**Band gap and volume per atom of crystals that contain oxygen**

Values of band gap and volume per atom were computed with PBEsol in VASP 6.6.1 for 12 crystals that contain oxygen. They are listed below.

| crystal | band gap (eV) | volume per atom (Å³) |
|---|---|---|
| CaCo2O4 (Cmcm) | 0.00 | 9.354 |
| TaNbV2O10 (P1) | 1.60 | 12.905 |
| SrCaTiRuO6 (Pmmm) | 0.00 | 11.587 |
| Ba3Zr2TiO9 (P4/mmm) | 1.84 | 13.967 |
| ZrNbPb2O6 (P4/mmm) | 0.00 | 13.701 |
| CdCuO2 (Pmc2_1) | 0.00 | 12.743 |
| ZrHfTiSnO8 (P2) | 3.22 | 13.332 |
| KYNb2O6 (I-42m) | 0.00 | 12.362 |
| BaHfFe2O6 (R3) | 0.82 | 12.074 |
| TiGeO4 (P-6m2) | 4.04 | 22.601 |
| SrZrSnPbO6 (I-4) | 3.33 | 13.605 |
| Cd2Ag2AsPO8 (Amm2) | 0.41 | 12.877 |

- The largest volume per atom in the table is that of TiGeO4, 22.601 Å³, and the smallest is that of CaCo2O4, 9.354 Å³.
- For most crystals in the table, a larger band gap corresponds to a larger volume per atom.
- This does not hold for BaHfFe2O6 and ZrNbPb2O6: BaHfFe2O6 has the larger band gap of the two, 0.82 eV compared with 0.00 eV, while its volume per atom of 12.074 Å³ is smaller than the 13.701 Å³ of ZrNbPb2O6.
- SrZrSnPbO6 and Ba3Zr2TiO9 also deviate from the trend: SrZrSnPbO6 has the larger band gap (3.33 eV against 1.84 eV), but its volume per atom is smaller (13.605 Å³ against 13.967 Å³).
- Averaged over the 4 crystals that contain titanium, the volume per atom is 15.372 Å³, compared with 12.453 Å³ for the remaining crystals.

The band gaps obtained with PBEsol are generally smaller than those from measurements.